# The volume per atom and density of crystals that contain silicon

The calculations cover 9 crystals that contain silicon. They were run with PBE in the unnamed plane-wave code. The table collects the resulting volume per atom and density. The column for mean atomic mass comes from the chemical formula alone.

| crystal | structure | volume per atom (Å³) | density (g/cm³) | mean atomic mass (u) |
|---|---|---|---|---|
| SiB6 | P6mm | 9.84 | 2.2 | 13.3 |
| SiC | P1 | 10.98 | 3.0 | 20.0 |
| Si4S | Pmma | 22.61 | 2.1 | 28.9 |
| Si3Cl | Fm-3m | 16.50 | 3.0 | 29.9 |
| Si4Ge | R-3m | 21.07 | 2.9 | 37.0 |
| Ti2Ga3Cu3Si8 | P1 | 14.83 | 5.0 | 45.0 |
| Si3Br2 | P4/mbm | 24.23 | 3.3 | 48.8 |
| PtIrSi4 | P6/mmm | 25.20 | 5.5 | 83.3 |
| SiSn2 | P6/mmm | 24.29 | 6.0 | 88.5 |

- The volume per atom is largest for PtIrSi4 (25.20 Å³). It is smallest for SiB6 (9.84 Å³).
- A higher mean atomic mass usually means a larger volume per atom in this table. The link is a tendency, not an exact one.
- Ti2Ga3Cu3Si8 and Si4S do not fit the tendency. Ti2Ga3Cu3Si8 has a higher mean atomic mass (45.0 u, against 28.9 u for Si4S). Its volume per atom is smaller all the same (14.83 Å³, against 22.61 Å³).

Volumes from PBE tend to be slightly too large. As a result, densities tend to be slightly too low.